**Computed longitudinal speed of sound, bulk modulus and density for crystals that contain germanium**

The table below lists the longitudinal speed of sound, bulk modulus and density of 15 crystals that contain germanium, calculated at the SevenNet-0+D3(BJ) level with SevenNet.

| crystal | structure | longitudinal speed of sound (km/s) | bulk modulus (GPa) | density (g/cm³) |
|---|---|---|---|---|
| Ru4SiGe3 | R3 | 4.6 | 152.4 | 9.872 |
| HfGeO4 | C2/m | 5.3 | 145.7 | 6.765 |
| ZrGeO4 | Cmmm | 7.8 | 204.8 | 5.570 |
| Cs2GePbCl6 | Fm-3m | 3.2 | 26.5 | 3.833 |
| In4Si3GeO14 | R-3m | 7.3 | 221.2 | 6.333 |
| La2SiGeO7 | Cm | 5.5 | 104.5 | 4.839 |
| ZrHfGe2O8 | C222 | 6.3 | 172.1 | 5.940 |
| Li8GeO6 | R-3 | 7.9 | 111.4 | 3.126 |
| Sr2CaGa3Ge3H3 | R3 | 3.7 | 47.5 | 4.944 |
| ScInSiGeO7 | P1 | 6.8 | 138.1 | 4.526 |
| Hf4SiGeSn2O16 | Pmmm | 6.5 | 210.6 | 7.864 |
| In4SiGe3O14 | R-3m | 7.0 | 213.2 | 6.673 |
| Ga4GeSb2Te | Fmm2 | 3.3 | 41.2 | 5.396 |
| Ge4SN4O | Cm | 5.3 | 63.6 | 4.530 |
| SiGe5N8 | F-43m | 8.5 | 259.9 | 6.119 |

Of all entries, SiGe5N8 shows the highest longitudinal speed of sound, 8.5 km/s, and Cs2GePbCl6 the lowest, 3.2 km/s. The bulk modulus and the longitudinal speed of sound tend to increase together, so that crystals whose bulk modulus is higher mostly show a higher longitudinal speed of sound. Not all pairs follow the trend. For Hf4SiGeSn2O16, the bulk modulus is higher than for Li8GeO6 (210.6 GPa against 111.4 GPa), while the longitudinal speed of sound of Hf4SiGeSn2O16 (6.5 km/s) is lower than that of Li8GeO6 (7.9 km/s). For the 10 crystals that contain oxygen, the mean longitudinal speed of sound amounts to 6.6 km/s, whereas the other crystals have a mean of 4.7 km/s.